## Calculated minimum direct gap, mean nearest-neighbour distance, density and lattice parameter c for crystals of space group Ibam

This section reports calculated minimum direct gap, mean nearest-neighbour distance, density and lattice parameter c for 11 crystals of space group Ibam. All values come from PBE+D3(BJ) calculations carried out in GPAW.

| crystal | minimum direct gap (eV) | mean nearest-neighbour distance (Å) | density (g/cm³) | c (Å) |
|---|---|---|---|---|
| BeF2 | 8.390 | 1.590 | 2.3 | 4.4320 |
| BeCl2 | 6.743 | 2.032 | 2.0 | 5.2078 |
| BeBr2 | 5.480 | 2.194 | 3.5 | 5.5168 |
| MgCl2 | 4.992 | 2.371 | 2.1 | 6.4804 |
| ZnCl2 | 4.132 | 2.299 | 2.9 | 6.0851 |
| BeI2 | 4.010 | 2.418 | 4.4 | 5.9773 |
| CdCl2 | 3.097 | 2.516 | 3.7 | 6.7946 |
| SiS2 | 2.941 | 2.145 | 2.2 | 5.5319 |
| SiSe2 | 1.728 | 2.298 | 3.8 | 5.8401 |
| SnSe2 | 1.392 | 2.573 | 4.9 | 6.6368 |
| GeSe2 | 0.847 | 2.394 | 4.6 | 6.1276 |

As a rule, though not without exceptions, the crystals with a larger minimum direct gap are those with a lower density. BeBr2 and SiS2 illustrate an exception: the minimum direct gap of BeBr2 (5.480 eV) is larger than that of SiS2 (2.941 eV), but the density of BeBr2 (3.5 g/cm³) is higher than that of SiS2 (2.2 g/cm³).

In the same way, although the minimum direct gap of BeF2 (8.390 eV) is larger than that of MgCl2 (4.992 eV), the density of BeF2 (2.3 g/cm³) is higher than that of MgCl2 (2.1 g/cm³). At 8.390 eV, the minimum direct gap of BeF2 exceeds that of every other entry, and at 0.847 eV, the minimum direct gap of GeSe2 is below all the rest.